# Overview of maximum atomic spin moment and density of states near the Fermi level in films with (001) faces

This table collects calculated maximum atomic spin moment and density of states near the Fermi level for 7 films with (001) faces, obtained with PBE in GPAW.

```
crystal,crystal structure,film,max. spin moment of an atom (μB),DOS within 0.2 eV of the Fermi level (states/eV per atom)
CoCu2(001),I4/mmm,16.9 Å,1.7,0.9
FeNi(001),P2/m,22.6 Å,2.8,0.9
FeMo2As3(001),–,"10 Å, Fe at the surface",2.2,0.8
Co(001),fcc,7.0 Å,1.9,1.2
CrGeTe2(001),Pnnm,8.2 Å,3.4,0.2
Fe2CoNi2(001),–,"13 Å, Co at the surface",2.7,1.0
MnCu5(001),P2/m,6.3 Å,3.4,0.5
```

Most crystals with a larger maximum atomic spin moment show a lower density of states near the Fermi level, although the pattern is not strict. Against this tendency, FeNi(001) combines a larger maximum atomic spin moment than FeMo2As3(001) (2.8 μB against 2.2 μB) with a density of states near the Fermi level that is higher (0.9 states/eV per atom against 0.8 states/eV per atom).